## Crystals that contain germanium compared by formation energy, density and volume per atom

Below are formation energy, density and volume per atom of 15 crystals that contain germanium, calculated with PET-OMAD-S using UPET. Only the mean atomic mass is not a calculated value. It follows from the formula.

| crystal | structure | formation energy (eV/atom) | density (g/cm³) | mean atomic mass (u) | volume per atom (Å³) |
|---|---|---|---|---|---|
| Ge2PbC | P-6m2 | 0.664 | 7.332 | 91.12 | 20.64 |
| InGeB | P6_3/mmc | 0.424 | 5.891 | 66.09 | 18.63 |
| Ta3GeSnC3 | R3m | 0.391 | 10.003 | 96.28 | 15.98 |
| GeSb | CsCl type | 0.269 | 7.283 | 97.19 | 22.16 |
| GeSnP2 | I-42d | 0.134 | 4.774 | 63.32 | 22.02 |
| Ge11Pb | P3m1 | 0.080 | 5.759 | 83.84 | 24.18 |
| SiGe | R-3m | 0.010 | 3.939 | 50.36 | 21.23 |
| InGe2Sb3Te4Se4 | Cm | −0.119 | 6.154 | 103.69 | 27.98 |
| Ge3SnTe4 | R3m | −0.133 | 6.378 | 105.88 | 27.56 |
| MoSiGe | P2_1/m | −0.398 | 7.413 | 65.55 | 14.68 |
| BaGe3 | P6_3/mmc | −0.414 | 5.994 | 88.81 | 24.60 |
| GePb3Se4 | P4/mmm | −0.419 | 7.801 | 126.26 | 26.88 |
| TaPdGe | P-62m | −0.426 | 12.860 | 120.00 | 15.49 |
| Pd3Pt5Si4Ge4 | Cm | −0.616 | 11.444 | 106.09 | 15.39 |
| Zr2SiGe | Pmmm | −0.643 | 6.509 | 70.79 | 18.06 |

The mean atomic mass and the density tend to move together: higher mean atomic mass, higher density. InGe2Sb3Te4Se4 and MoSiGe go against this: InGe2Sb3Te4Se4 has the higher mean atomic mass (103.69 u vs 65.55 u), yet its density is lower (6.154 g/cm³ vs 7.413 g/cm³). Although the atoms of InGe2Sb3Te4Se4 are heavier, each takes up 27.98 Å³ compared with 14.68 Å³ in MoSiGe. Density is mean atomic mass divided by volume per atom, so InGe2Sb3Te4Se4 ends up the less dense of the two. Similar mean atomic mass does not mean similar density: Ge3SnTe4 and Pd3Pt5Si4Ge4 have 105.88 u and 106.09 u, but 6.378 g/cm³ and 11.444 g/cm³.